Collected here are 11 films with (010) faces together with their band gap, ionisation energy and electron affinity, as calculated in VASP 6.6.1 with LAK. All structures had been relaxed with PBE before the properties were calculated with a different method.

```
crystal              crystal structure    film  band gap (eV)  ionisation energy (eV)  electron affinity (eV)
SiGeO4(010)                       Cmmm  15.5 Å            2.8                    8.07                    5.31
TiO2(010)                         Pnma   9.4 Å            3.5                    7.73                    4.26
CaMgF4(010)                       Cmmm   3.6 Å            4.4                    7.26                    2.81
ZrHfO4(010)                     P2_1/m   3.6 Å            4.2                    6.59                    2.34
TaTlS3(010)                       Pnma   7.1 Å            2.5                    6.34                    3.85
Ta2O5(010)                        Cmmm  13.1 Å            1.5                    5.93                    4.41
Al3As2P(010)                      Imm2   6.0 Å            0.9                    5.82                    4.95
AlGaInP3(010)                       Cm   6.0 Å            1.1                    5.81                    4.70
K2TaAgS4(010)                     Fddd  10.1 Å            2.1                    5.31                    3.24
CuAgS(010)                        Cmcm  10.3 Å            0.8                    4.92                    4.17
Al3Ga3Bi2SbAs3(010)                 Cm   6.4 Å            0.4                    4.92                    4.48
```

Crystals with a larger band gap tend to have a higher ionisation energy as well. One exception is CaMgF4(010), which has a larger band gap than SiGeO4(010) (4.4 eV against 2.8 eV) but a lower ionisation energy (7.26 eV against 8.07 eV).